Point defects in crystals that contain germanium compared by change in volume per atom and distance to the site's neighbours

The values below are calculated with PET-OMAD-S in UPET and cover the change in volume per atom and distance to the site's neighbours of 11 point defects in crystals that contain germanium.

| crystal | crystal structure | defect | change in volume (%) | mean distance to neighbours (Å) |
|---|---|---|---|---|
| SiGe3 | P3m1 | 16.7% As | 2.13 | 2.454 |
| Ge2SnPb | Pmm2 | 12.5% In | −0.53 | 2.788 |
| SiGe2Sn | Pm | Ga-doped, cell of 24 atoms | 0.41 | 2.438 |
| Si7Ge3 | R3m | As-doped, cell of 30 atoms | 0.48 | 2.443 |
| Ge | P6_3/mmc | P-doped, cell of 36 atoms | −0.38 | 2.418 |
| Pt4Si3Ge | Pm | Cu-doped, cell of 32 atoms | −0.64 | 2.640 |
| SiGe | Pm | In-doped, cell of 32 atoms | 1.80 | 2.561 |
| Si4GeC3 | P-43m | N-doped, cell of 32 atoms | −5.72 | 1.912 |
| BaLiAgGeSe4 | I-4 | In-doped, cell of 32 atoms | 1.10 | 2.561 |
| Si5Ge3SnC3 | Pm | 20% Al | 0.51 | 2.047 |
| SiGe7 | P3m1 | Ga-doped, cell of 48 atoms | 0.27 | 2.435 |

Across the table, the change in volume per atom does not follow the distance to the site's neighbours in any clear way. The largest change in volume per atom belongs to SiGe3 with 16.7% As, with 2.13 %. At the other end, the change in volume per atom of N-doped Si4GeC3 is smallest, with −5.72 %.